### Computed density of states near the Fermi level and work function for films with (111) faces

The table covers 6 films with (111) faces. Their density of states near the Fermi level and work function were obtained from calculations with PBEsol+SOC in VASP 6.6.1. The structures used here come from an earlier relaxation with PBEsol.

| crystal | crystal structure | film | DOS within 0.2 eV of the Fermi level (states/eV per atom) | work function (eV) |
|---|---|---|---|---|
| Al2Pt(111) | antifluorite | 3.4 Å | 0.541 | 4.351 |
| Mo3Se2O4(111) | – | 8 Å, Se at the surface | 0.549 | 4.910 |
| Mo3S2O4(111) | – | 8 Å, S at the surface | 0.667 | 5.499 |
| Co(111) | fcc | 10.0 Å | 1.071 | 5.176 |
| Ti2Co3Pt15(111) | – | 11 Å, Ti at the surface | 1.375 | 5.377 |
| CoPt3(111) | – | 11 Å, Co at the surface | 1.427 | 5.490 |

CoPt3(111) marks the upper end of the density of states near the Fermi level range with 1.427 states/eV per atom, and Al2Pt(111) the lower end with 0.541 states/eV per atom. The work function follows the density of states near the Fermi level in most cases: a higher density of states near the Fermi level, a larger work function.

Compare Ti2Co3Pt15(111) and Mo3S2O4(111): density of states near the Fermi level 1.375 states/eV per atom and 0.667 states/eV per atom, work function 5.377 eV and 5.499 eV. Despite the higher density of states near the Fermi level, Ti2Co3Pt15(111) has the smaller work function. Of the entries, 3 contain cobalt. Their mean density of states near the Fermi level is 1.291 states/eV per atom, compared with 0.586 states/eV per atom for the remainder.